For 7 crystals of the CsCl type that contain molybdenum, the lattice parameter a, density and maximum zone-centre phonon frequency without LO shift were calculated at the EAM level using LAMMPS 22 Jul 2025. The results are collected in the following table. The mean atomic mass column is derived from the formula of each crystal, not calculated.

| crystal | mean atomic mass (u) | a (Å) | density (g/cm³) | max. phonon at Γ, no LO shift (cm⁻¹) |
|---|---|---|---|---|
| TiMo | 71.9 | 3.199 | 7.292 | 247.08 |
| AuMo | 146.5 | 3.216 | 14.621 | 152.71 |
| WMo | 139.9 | 3.168 | 14.611 | 195.50 |
| CoMo | 77.4 | 3.015 | 9.385 | 236.86 |
| NiMo | 77.3 | 3.018 | 9.340 | 231.86 |
| TaMo | 138.4 | 3.222 | 13.747 | 173.79 |
| AgMo | 101.9 | 3.203 | 10.301 | 194.07 |

The density ranges from 7.292 g/cm³ for TiMo to 14.621 g/cm³ for AuMo. The order by density and the order by mean atomic mass coincide for every crystal in the table.